Using VASP 6.6.1 with PBE, we obtained the density of states near the Fermi level, mean nearest-neighbour distance and basal-plane Drude plasma energy of 10 crystals that contain niobium, listed below.

| crystal | DOS within 0.2 eV of the Fermi level (states/eV per atom) | mean nearest-neighbour distance (Å) | basal-plane Drude plasma energy (eV) |
|---|---|---|---|
| TiNbSi2 (P4/mmm) | 0.63 | 2.558 | 3.89 |
| NbPd3 (I4/mmm) | 0.49 | 2.779 | 4.76 |
| NbC (NiAs type) | 0.47 | 2.285 | 3.98 |
| TiNbCr2N2 (P4mm) | 0.41 | 2.047 | 6.06 |
| NbCr2WN2 (P4mm) | 0.38 | 2.066 | 5.54 |
| HfNb2CN2 (P-3m1) | 0.36 | 2.214 | 7.22 |
| HfNb2CN2 (I4mm) | 0.30 | 2.201 | 8.64 |
| Hf2NbC2N (I4mm) | 0.29 | 2.263 | 6.46 |
| Ta2NbN3 (P-62m) | 0.13 | 2.098 | 3.13 |
| Ta2NbN3 (P-6) | 0.11 | 2.090 | 3.18 |

At the two ends of the basal-plane Drude plasma energy range sit HfNb2CN2 (I4mm), with 8.64 eV, and Ta2NbN3 (P-62m), with 3.13 eV. In this table, the mean nearest-neighbour distance and the basal-plane Drude plasma energy show no clear relation. The mean basal-plane Drude plasma energy comes to 7.44 eV across the 3 crystals that contain hafnium, and to 4.36 eV across the others. NbC and Hf2NbC2N are close in mean nearest-neighbour distance (2.285 Å, 2.263 Å) yet far apart in basal-plane Drude plasma energy (3.98 eV, 6.46 eV).